**Point defects in crystals that contain molybdenum, with maximum shift of a host atom and outward shift of the neighbours**

The table lists maximum shift of a host atom and outward shift of the neighbours for 17 point defects in crystals that contain molybdenum. All values were calculated with PBE in VASP 6.6.1.

```
crystal     crystal structure                                               defect  max. shift of a host atom (Å)  mean outward shift of neighbours (Å)
Li2ZrMoO6                  R3                  Zr-on-Mo antisite, cell of 40 atoms                          0.210                                  0.15
Sr2MgMoO6                I4/m                  Mg-on-Mo antisite, cell of 40 atoms                          0.142                                  0.07
TaMoN2                   P3m1           Ta vacancy (site 1 of 2), cell of 31 atoms                          0.187                                  0.06
TiCo6Mo                 P-6m2    Ti-on-Co antisite (site 2 of 2), cell of 24 atoms                          0.139                                  0.05
Al5CuMo2               P4/mmm  Al-on-Mo antisite (next to 12 Al), cell of 32 atoms                          0.156                                  0.04
Mo3Si                   Pm-3n                  Mo-on-Si antisite, cell of 32 atoms                          0.034                                  0.03
WMoSi4                 P4/mmm                  Si-on-Mo antisite, cell of 24 atoms                          0.036                                  0.03
MoSiC2                    R3m            C vacancy (4-fold site), cell of 27 atoms                          0.566                                  0.02
RuMo                  WC type                  Mo-on-Ru antisite, cell of 36 atoms                          0.028                                  0.02
WMo3N4                  P-3m1           Mo vacancy (site 2 of 2), cell of 31 atoms                          0.098                                  0.00
Rh3Mo                P6_3/mmc                         Mo vacancy, cell of 23 atoms                          0.044                                  0.00
TaPt4MoSi6                 Pm    Mo-on-Pt antisite (site 2 of 4), cell of 24 atoms                          0.116                                  0.00
VCo2MoSi2               P-4m2                   V-on-Mo antisite, cell of 24 atoms                          0.023                                 -0.01
ZrMoTe8                  P422                         Mo vacancy, cell of 39 atoms                          0.294                                 -0.07
Cu2MoSnS6                  R3    Mo-on-Cu antisite (6-fold site), cell of 30 atoms                          0.242                                 -0.07
ZrHf2MoO8                Amm2            O vacancy (site 2 of 6), cell of 23 atoms                          0.533                                 -0.11
W3MoO12                  P4mm            W vacancy (site 2 of 3), cell of 31 atoms                          1.775                                 -0.37
```

No consistent trend links the outward shift of the neighbours to the maximum shift of a host atom across these crystals. The outward shift of the neighbours ranges from -0.37 Å for the W vacancy in W3MoO12 to 0.15 Å for the Zr-on-Mo antisite in Li2ZrMoO6. The 3 crystals that contain tungsten have a mean outward shift of the neighbours of -0.11 Å, the others a mean of 0.01 Å.